# Minimum direct gaps across crystals that contain oxygen

For 9 crystals that contain oxygen, we calculated the minimum direct gaps with PBE0@PBE, using GPAW, and collect the results here. The structures had been relaxed beforehand with r2SCAN. No calculation is needed for the mean atomic mass, which the formula fixes.

```
crystal,structure,mean atomic mass (u),minimum direct gap (eV)
SiO2,rutile,20.0,8.4
Al2O3,R3m,20.4,6.8
GeO2,C222_1,34.9,6.3
ZrGe2O6,C222,36.9,6.9
LaAlO3,I4/mcm,42.8,6.0
Nb2SnO6,P-3m1,44.5,3.2
Ba3SrNb2O9,P6_3/mmc,55.3,6.0
Ta2O5,Cmmm,63.1,5.2
Zr2Pb4Sb2O13,Imm2,69.7,4.2
```

On the whole, entries whose minimum direct gap is larger show a lower mean atomic mass. Compare Ta2O5 and Nb2SnO6: Ta2O5 has the larger minimum direct gap, 5.2 eV against 3.2 eV, yet its mean atomic mass of 63.1 u is higher than the 44.5 u found for Nb2SnO6. The largest minimum direct gap in the table belongs to SiO2 (8.4 eV), the smallest to Nb2SnO6 (3.2 eV).